We calculated ionisation energy, minimum direct gap and electron affinity for 10 films that contain mercury. All values come from LDA calculations carried out in VASP. All crystals were first relaxed with PBEsol, and the calculations were then performed on the relaxed structures.

```
crystal          crystal structure    film  ionisation energy (eV)  minimum direct gap (eV)  electron affinity (eV)
ScGaHgO4(11-20)                R3m   6.7 Å                    6.65                     1.72                     5.0
HgSe(10-10)                 P3_121  13.5 Å                    5.84                     0.92                     5.0
HgCdSe2(11-20)                P3m1   8.7 Å                    5.81                     1.02                     4.8
Hg2TeSe(110)                Pmc2_1   7.8 Å                    5.27                     0.55                     4.7
Hg2TeS(11-20)                 P3m1   8.8 Å                    5.51                     0.80                     4.7
CdHgTeSe(11-20)               P3m1   8.9 Å                    5.62                     0.94                     4.7
Zn3CdHgSe5(100)               Imm2   8.2 Å                    5.64                     1.10                     4.5
Hg6Te5Se(010)                   Cm   6.8 Å                    5.15                     0.64                     4.5
Ga2HgSe2(010)                 C2/m   9.3 Å                    5.21                     0.75                     4.5
MgZnHgTe3(100)                Imm2  11.2 Å                    5.38                     1.12                     4.3
```

Crystals with a higher ionisation energy tend to have a larger electron affinity as well, though not in every case. A departure from this pattern is seen for Zn3CdHgSe5(100) and Hg2TeSe(110). Their ionisation energies are 5.64 eV and 5.27 eV, so Zn3CdHgSe5(100) has the higher ionisation energy, but the electron affinities are 4.5 eV and 4.7 eV, so the electron affinity of Zn3CdHgSe5(100) is smaller. Of all the entries, ScGaHgO4(11-20) reaches the highest ionisation energy and Hg6Te5Se(010) the lowest, with 6.65 eV and 5.15 eV respectively.